Calculated change in volume per atom, maximum gap near the Fermi level and substitution energy (method PBEsol, code VASP) are tabulated for 9 copper-doped crystals.

| crystal | crystal structure | defect | change in volume (%) | max. gap near the Fermi level (eV) | substitution energy (eV) |
|---|---|---|---|---|---|
| Mg2HgTe2Se | I-4m2 | Cu-doped, cell of 30 atoms | -2.213 | 0.735 | 0.73 |
| ZnPdP4 | Pc | Cu-doped, cell of 24 atoms | -0.206 | 0.500 | 1.39 |
| ZnS | zinc blende | Cu-doped, cell of 32 atoms | -0.850 | 1.875 | 1.67 |
| Mg3CdS4 | R3m | Cu-doped, −1.5% biaxial strain in the (111) plane, cell of 32 atoms | -1.070 | 2.232 | 1.72 |
| MgZnO2 | P4/mmm | Cu-doped, −1.5% biaxial strain in the (001) plane, cell of 32 atoms | 0.526 | 0.522 | 1.99 |
| Cs2Mg2I3Br3 | P-6m2 | Cu-doped, cell of 30 atoms | -1.048 | 2.844 | 3.51 |
| Mg5ZnO6 | Cmmm | Cu-doped, cell of 48 atoms | 0.081 | 2.024 | 5.10 |
| Mg3B2O6 | Pnnm | Cu-doped, cell of 44 atoms | 0.035 | 3.332 | 5.12 |
| ZrO2 | P4_2/nmc | Cu-doped, cell of 24 atoms | -0.851 | 2.991 | 11.49 |

Cu-doped ZrO2 has the highest substitution energy in the table (11.49 eV), and Cu-doped Mg2HgTe2Se has the lowest substitution energy (0.73 eV). Across the table, substitution energy and maximum gap near the Fermi level largely rise together.

Compare Cu-doped MgZnO2 and Cu-doped ZnS: substitution energy 1.99 eV and 1.67 eV, maximum gap near the Fermi level 0.522 eV and 1.875 eV. Despite the higher substitution energy, Cu-doped MgZnO2 has the smaller maximum gap near the Fermi level. Cu-doped Mg5ZnO6 and Cu-doped Mg3B2O6 are close in substitution energy, at 5.10 eV and 5.12 eV, yet their maximum gap near the Fermi level differs markedly, 2.024 eV for Cu-doped Mg5ZnO6 and 3.332 eV for Cu-doped Mg3B2O6. The mean substitution energy is 5.92 eV for the 4 crystals that contain oxygen and 1.80 eV for all others.

The defects are neutral, and their energies are for atoms exchanged with the pure elements.